### Calculated net spin moments per atom for crystals that contain rhenium

We calculated the net spin moments per atom of 6 crystals that contain rhenium with r2SCAN, using VASP 6.6.1. The table collects the results. All structures were first relaxed with PBE+U. The calculations here then started from them. Mean atomic mass is given for reference. It is determined by the formula, not computed.

| crystal | structure | net moment per atom (μB) | mean atomic mass (u) |
|---|---|---|---|
| FeReF7 | P2_1/m | 0.001 | 41.7 |
| Ca2CoReO6 | P2_1/c | 0.200 | 42.1 |
| Ca3CoRe2O9 | Cmcm | 0.189 | 46.4 |
| Na2NiRe2O7 | Cmcm | 0.000 | 49.1 |
| Sr3FeRe2O9 | P6_3mc | 0.268 | 55.7 |
| Ba2CrReO6 | I4/mmm | 0.000 | 60.9 |

No clear link between the net spin moment per atom and the mean atomic mass shows up in these rows.